Here we look at 13 crystals of three elements. Their minimum direct gaps, given in the table, come from calculations with PBE carried out in CP2K. We start from structures that had already been relaxed with r2SCAN+D3(BJ). Unlike the other columns, the mean atomic mass needs no calculation of this kind, since it follows from the formula.

| crystal | structure | minimum direct gap (eV) | mean atomic mass (u) |
|---|---|---|---|
| W3SeS5 | Cm | 1.8 | 87.87 |
| W2MoS6 | Cm | 1.1 | 72.89 |
| VBiC2 | P6_3mc | 0.7 | 70.99 |
| ZrHf3Se8 | C2/m | 0.7 | 104.87 |
| W2TeSe3 | C2/m | 1.2 | 122.03 |
| LiHO | P4/nmm | 4.4 | 7.98 |
| Hf2TiS6 | C2/m | 0.5 | 66.36 |
| W2SeS3 | P-3m1 | 1.0 | 90.47 |
| WMoS4 | P-3m1 | 1.5 | 68.01 |
| HfSn3S8 | C2/m | 1.0 | 65.92 |
| HfTiS4 | C2/c | 0.6 | 59.10 |
| Mo2SeS3 | P-3m1 | 0.9 | 61.18 |
| WSeS | C2/m | 1.5 | 98.29 |

In this set of crystals, knowing the minimum direct gap tells us little about the mean atomic mass. The minimum direct gap ranges from 0.5 eV for Hf2TiS6 up to 4.4 eV for LiHO.